The table below lists the band gaps of 6 crystals of space group Amm2, as calculated with vdW-DF-cx in SIESTA. The structures used here were relaxed beforehand with r2SCAN. The column for mean atomic mass requires no calculation, since it is determined by the formula.

```
crystal,band gap (eV),mean atomic mass (u)
ZnCdSi4O10,2.717,28
Sr2HfTiO6,2.534,50
Hf4ZnCdO10,3.699,66
Co5IrWMo,0.000,96
CoCu4IrWMo,0.000,98
In3Ag5,0.000,110
```

For the 3 entries that contain oxygen, the mean band gap amounts to 2.983 eV, as against 0.000 eV for the remainder. On the whole, mean atomic mass and band gap move in opposite directions across the table, although individual crystals depart from this. The comparison of Hf4ZnCdO10 with ZnCdSi4O10 runs against this tendency. Although the mean atomic mass of Hf4ZnCdO10 is higher, at 66 u compared with 28 u, its band gap of 3.699 eV is larger than the 2.717 eV of ZnCdSi4O10.